### The defect formation energy, outward shift of the neighbours and maximum shift of a host atom of magnesium vacancies

Each row of the table is one of 14 magnesium vacancies. The defect formation energy, outward shift of the neighbours and maximum shift of a host atom are given for each. The calculations used r2SCAN and were run in the unnamed plane-wave code.

| crystal | crystal structure | defect | defect formation energy (eV) | mean outward shift of neighbours (Å) | max. shift of a host atom (Å) |
|---|---|---|---|---|---|
| Mg4Pd3 | R-3 | Mg vacancy (next to 2 Mg and 6 Pd), cell of 27 atoms | -0.91 | -0.3 | 2.5 |
| YMgAg | P-62m | Mg vacancy (9-fold site), cell of 26 atoms | 0.58 | -0.2 | 0.8 |
| MgZn2Te3 | Cm | Mg vacancy (site 1 of 2), cell of 35 atoms | 3.81 | -0.2 | 0.3 |
| MgSc | CsCl type | Mg vacancy, cell of 31 atoms | 1.91 | -0.1 | 0.1 |
| Li2Mg | Cmcm | Mg vacancy, cell of 35 atoms | 0.56 | 0.0 | 0.3 |
| MgCdSe2 | P3m1 | Mg vacancy, cell of 35 atoms | 5.56 | 0.0 | 0.2 |
| LiMg14Zr | Amm2 | Mg vacancy (site 2 of 7), cell of 31 atoms | 1.02 | 0.0 | 0.1 |
| LaMgGa | P-62m | Mg vacancy, cell of 26 atoms | 1.48 | 0.0 | 0.2 |
| MgZnSe2 | R-3m | Mg vacancy, cell of 27 atoms | 4.03 | 0.1 | 0.1 |
| Mg3BN3 | P4/mmm | Mg vacancy (4-fold site), cell of 55 atoms | 4.76 | 0.1 | 0.1 |
| Mg2VO3 | Immm | Mg vacancy, cell of 47 atoms | 2.29 | 0.1 | 0.2 |
| MgZnO2 | R-3m | Mg vacancy, cell of 63 atoms | 7.63 | 0.2 | 0.2 |
| MgS | P6_3mc | Mg vacancy (site 3 of 4), cell of 63 atoms | 3.04 | 0.2 | 0.3 |
| Mg2ZnHgO4 | Amm2 | Mg vacancy, cell of 31 atoms | 8.14 | 0.2 | 0.5 |

- Which crystal has the highest defect formation energy? It is the Mg vacancy in Mg2ZnHgO4, at 8.14 eV. The lowest belongs to the Mg vacancy in Mg4Pd3, at -0.91 eV.
- Now compare outward shift of the neighbours and defect formation energy. Crystals with a larger outward shift of the neighbours mostly have a higher defect formation energy as well. This is a tendency, not a strict rule.
- Here is a case that breaks the rule. The Mg vacancy in Li2Mg has an outward shift of the neighbours of 0.0 Å, the Mg vacancy in MgZn2Te3 one of -0.2 Å. So the outward shift of the neighbours is larger for the Mg vacancy in Li2Mg. Its defect formation energy is 0.56 eV, though, and that is lower than 3.81 eV for the Mg vacancy in MgZn2Te3.
- Split the table in two. The 4 crystals that contain zinc have a mean defect formation energy of 5.90 eV. The others have a mean of 2.03 eV.

The defect energies refer to exchange of atoms with the pure elements. The defects themselves are neutral.